Point defects in crystals that contain iron: maximum atomic spin moment and density of states near the Fermi level

I ran 8 point defects in crystals that contain iron through SIESTA at the revPBE level. The table gives their maximum atomic spin moment and density of states near the Fermi level. All crystal structures come from an earlier relaxation with PBEsol.

| crystal | crystal structure | defect | max. spin moment of an atom (μB) | DOS within 0.4 eV of the Fermi level (states/eV per atom) |
|---|---|---|---|---|
| FePt3 | Cu3Au type | Pt vacancy, cell of 31 atoms | 3.334 | 0.940 |
| FeCoNi | I4mm | Pt-doped, cell of 27 atoms | 2.612 | 1.004 |
| Fe3CoNi4Pd4 | Pmm2 | 16.7% Mn | 3.269 | 0.791 |
| Cr2FeO4 | spinel | Cr vacancy, cell of 27 atoms | 3.644 | 0.238 |
| Mn3Fe3Si2 | P-6m2 | 25% Ga | 1.701 | 0.970 |
| TaMnFe4 | P6_3mc | 16.7% Hf | 3.214 | 0.987 |
| FeNi3 | P4/mmm | 25% Ga, +2.4% biaxial strain in the (001) plane | 2.798 | 0.780 |
| Sr3Fe2CuO6 | P4/mmm | O interstitial, cell of 49 atoms | 3.434 | 0.345 |

Of all these crystals, Pt-doped FeCoNi has the highest density of states near the Fermi level and the Cr vacancy in Cr2FeO4 the lowest. The values are 1.004 states/eV per atom and 0.238 states/eV per atom. If you sort by density of states near the Fermi level, the maximum atomic spin moment mostly drops as you go. A higher density of states near the Fermi level tends to mean a smaller maximum atomic spin moment. It doesn't hold for every pair. The Pt vacancy in FePt3 has a density of states near the Fermi level of 0.940 states/eV per atom and FeNi3 with 25% Ga one of 0.780 states/eV per atom. Still, the maximum atomic spin moment of the Pt vacancy in FePt3 (3.334 μB) is larger than that of FeNi3 with 25% Ga (2.798 μB).